# Point defects in crystals that contain carbon compared by change in volume per atom, distance to the site's neighbours and density of states near the Fermi level

For each of 8 point defects in crystals that contain carbon the table gives change in volume per atom, distance to the site's neighbours and density of states near the Fermi level from r2SCAN calculations run in VASP.

```
crystal     crystal structure                      defect  change in volume (%)  mean distance to neighbours (Å)  DOS within 0.4 eV of the Fermi level (states/eV per atom)
Ti2GeC               P6_3/mmc                      25% Si                 5.139                             2.65                                                      0.509
Zr3CN2                  P-6m2   P-doped, cell of 36 atoms                 2.170                             2.47                                                      0.265
TaNbC                      Cm                     11.1% P                 3.272                             2.37                                                      0.377
Hf3CN2                  P-3m1                       25% B                 3.318                             2.34                                                      0.261
NbC                 rock salt  Sc-doped, cell of 32 atoms                 0.414                             2.27                                                      0.350
TaNbC2                  P-3m1                      25% Sb                 3.231                             2.24                                                      0.344
Ti3Mo3C2N4               P3m1                     8.33% O                 0.019                             2.18                                                      0.425
SiC                        Pm   B-doped, cell of 24 atoms                 0.718                             1.94                                                      0.033
```

Crystals with a larger change in volume per atom tend to have a larger distance to the site's neighbours. Not every pair fits. Although the change in volume per atom of Hf3CN2 with 25% B is larger than that of P-doped Zr3CN2 (3.318 %, 2.170 %), its distance to the site's neighbours, 2.34 Å, is smaller than the 2.47 Å of P-doped Zr3CN2.